**Estimated Vickers hardness and minimum optical phonon frequency of crystals that contain nitrogen**

Here we turn to 8 crystals that contain nitrogen. Their estimated Vickers hardness and minimum optical phonon frequency, as calculated with PBE in Quantum ESPRESSO, are listed in the table that follows.

| crystal | structure | estimated Vickers hardness (GPa) | min. optical phonon at Γ (cm⁻¹) |
|---|---|---|---|
| Al3InN4 | P-43m | 14.5 | 192.1 |
| Al2PN | R3m | 7.9 | 151.5 |
| GaN | wurtzite | 15.7 | 136.0 |
| BN | wurtzite | 57.8 | 472.2 |
| B4PN3 | P-43m | 39.3 | 481.3 |
| Si3N4 | Fd-3m | 37.4 | 304.9 |
| GaInN2 | P3m1 | 10.5 | 105.5 |
| Si3N4 | I-43d | 22.4 | 276.4 |

We can see a general tendency here: where the minimum optical phonon frequency is higher, the estimated Vickers hardness is mostly higher as well. Looking closely, Al3InN4 and GaN do not fit the pattern. The minimum optical phonon frequency is 192.1 cm⁻¹ for Al3InN4 and 136.0 cm⁻¹ for GaN, while the estimated Vickers hardness is 14.5 GPa for Al3InN4 and 15.7 GPa for GaN, so the estimated Vickers hardness of Al3InN4 is lower. The minimum optical phonon frequency is highest for B4PN3, where it reaches 481.3 cm⁻¹, and lowest for GaInN2, where it comes to 105.5 cm⁻¹.